# Crystals that contain silicon: mean nearest-neighbour distance and density

This table summarises the mean nearest-neighbour distance and density of 20 crystals that contain silicon. The values are not measured but were calculated with r2SCAN in VASP 6.6.1. Of the quantities listed, only the mean atomic mass is independent of the calculations, since it is fixed by the formula.

| crystal | mean atomic mass (u) | mean nearest-neighbour distance (Å) | density (g/cm³) |
|---|---|---|---|
| Si2Ge3Sn3 (Cm) | 78.77 | 2.506 | 4.936 |
| RhSi (P2_13) | 65.50 | 2.483 | 8.458 |
| Ta2V2Si7Ge (Imm2) | 61.08 | 2.624 | 7.317 |
| AlW6SiC4 (P-6m2) | 100.51 | 2.227 | 13.693 |
| Mo6SiGe (Pm-3) | 84.55 | 2.514 | 9.454 |
| SiO2 (P2_1) | 20.03 | 1.608 | 2.224 |
| CoNiRuSi6 (P3m1) | 43.02 | 2.314 | 5.335 |
| SiO2 (Cmcm) | 20.03 | 1.604 | 1.788 |
| V2CoRuSi2 (Pmn2_1) | 53.01 | 2.365 | 6.917 |
| SnSiO4 (F-43m) | 35.13 | 1.657 | 2.636 |
| ZrWSi2 (Pmmm) | 82.81 | 2.630 | 8.583 |
| Si6GeSn (P-42m) | 44.98 | 2.406 | 3.391 |
| VRuSi2 (P4/mmm) | 52.05 | 2.537 | 6.889 |
| Si3GeSnC3 (Pm) | 38.95 | 1.982 | 4.614 |
| Hf2WSiC4 (P3m1) | 77.12 | 2.002 | 9.342 |
| Hf4Co4Si7 (I4/mmm) | 76.42 | 2.453 | 9.342 |
| Si2GeC (P1) | 35.20 | 2.025 | 3.883 |
| ZrSi3O8 (P3) | 25.29 | 1.640 | 2.283 |
| ZrHfSi2O8 (Amm2) | 37.82 | 1.854 | 5.642 |
| Ba3Si4 (P4_2/mnm) | 74.90 | 2.831 | 3.974 |

As a rule, though with some exceptions, the crystals with a larger mean nearest-neighbour distance are also those with a higher mean atomic mass. One departure concerns Ta2V2Si7Ge and AlW6SiC4. With a mean nearest-neighbour distance of 2.624 Å, Ta2V2Si7Ge exceeds AlW6SiC4 (2.227 Å), while its mean atomic mass, at 61.08 u, is lower than that of AlW6SiC4, at 100.51 u. Another such case is that of VRuSi2 and Hf2WSiC4. The mean nearest-neighbour distance of VRuSi2, 2.537 Å, is larger than that of Hf2WSiC4, 2.002 Å, whereas the mean atomic mass of VRuSi2 (52.05 u) is lower than that of Hf2WSiC4 (77.12 u). For Mo6SiGe and VRuSi2 the mean nearest-neighbour distance is practically the same (2.514 Å and 2.537 Å), whereas the mean atomic mass is not (84.55 u and 52.05 u). The mean nearest-neighbour distance ranges from 1.604 Å for SiO2 (Cmcm) to 2.831 Å for Ba3Si4.